**Density, formation energy and volume per atom: results for crystals of four elements**

We ran rVV10 calculations in the unnamed code for 13 crystals of four elements. The table shows the resulting density, formation energy and volume per atom.

| crystal | density (g/cm³) | formation energy (eV/atom) | volume per atom (Å³) |
|---|---|---|---|
| Tl8WSe6S (P3m1) | 7.8 | 0.1059 | 31.1 |
| GaGeBi3Te7 (P3m1) | 6.9 | −0.1726 | 33.2 |
| ZrW2MoTe8 (Pm) | 8.0 | −0.1744 | 27.3 |
| H7C14BrN2 (P-1) | 1.8 | −0.0081 | 10.8 |
| Al3B5P2N6 (P3m1) | 2.2 | −0.2763 | 13.5 |
| Hg6Sn2Te3Se5 (Pm) | 8.4 | −0.1426 | 27.6 |
| Sr2NbBiO6 (Pmm2) | 5.6 | −2.5598 | 17.1 |
| HfSi3Ge2C2 (P3m1) | 5.8 | 0.1771 | 15.6 |
| TiSnSeS3 (P3m1) | 4.2 | −0.8608 | 22.7 |
| Nb3WTe6Se2 (P3m1) | 7.2 | −0.3518 | 26.5 |
| Au8WSe6S (P3m1) | 9.4 | 0.3297 | 25.1 |
| TaSnPbC (R3m) | 9.2 | 0.2854 | 23.5 |
| H7C14IN2 (P-1) | 2.1 | 0.0028 | 11.1 |

In density, H7C14BrN2 sits at the bottom with 1.8 g/cm³. Au8WSe6S sits at the top with 9.4 g/cm³. Where the density is higher, the volume per atom is usually larger too. Compare Au8WSe6S and GaGeBi3Te7. Au8WSe6S has a higher density (9.4 g/cm³, against 6.9 g/cm³ for GaGeBi3Te7), but a smaller volume per atom (25.1 Å³, against 33.2 Å³). The density follows from two numbers: the mean atomic mass and the volume per atom. Divide the first by the second. With u and Å³, multiply by 1.6605 for g/cm³. Crystals that contain nitrogen (3 of them) average 2.0 g/cm³ in density, the rest 7.2 g/cm³. Some of these crystals exist only on paper. The calculations do not show whether they can all be made.